**Calculated volume per atom and density of crystals that contain zirconium**

For 7 crystals that contain zirconium, the volume per atom and density were calculated with PBE, using VASP 6.6.1. The results are given in the table below. Unlike the other columns, the mean atomic mass comes from the formula alone, not from the calculations.

```
crystal            mean atomic mass (u)  volume per atom (Å³)  density (g/cm³)
ZrSi2 (I-4m2)                     49.13                  19.4            4.201
ZrRuSi4 (P6/mmm)                  50.77                  14.9            5.658
Zr4Si3 (I-43d)                    64.16                  19.1            5.573
Ca2Zr2N (I4/mmm)                  55.32                  30.1            3.055
Zr2NbTe4 (P-3m1)                 112.25                  26.0            7.176
Zr2Pb2O3 (I4/mmm)                 92.12                  17.1            8.951
CaZr (WC type)                    65.65                  28.3            3.849
```

The density and the volume per atom mostly move in opposite directions. A crystal with a higher density usually has a smaller volume per atom. Compare Zr2NbTe4 and Zr4Si3: the density is higher for Zr2NbTe4 (7.176 g/cm³ as opposed to 5.573 g/cm³), yet the volume per atom of Zr2NbTe4 is larger, at 26.0 Å³ against 19.1 Å³.

Zr2NbTe4 has more volume per atom than Zr4Si3, which on its own would lower its density. Its atoms, however, are heavier on average: 112.25 u for Zr2NbTe4 against 64.16 u for Zr4Si3. Because density is the ratio of these two quantities, the mass difference decides the comparison in favour of Zr2NbTe4. The volume per atom ranges from 14.9 Å³ for ZrRuSi4 to 30.1 Å³ for Ca2Zr2N. Of the crystals in the table, 3 contain silicon. Their mean volume per atom is 17.8 Å³, while the remaining crystals average 25.4 Å³.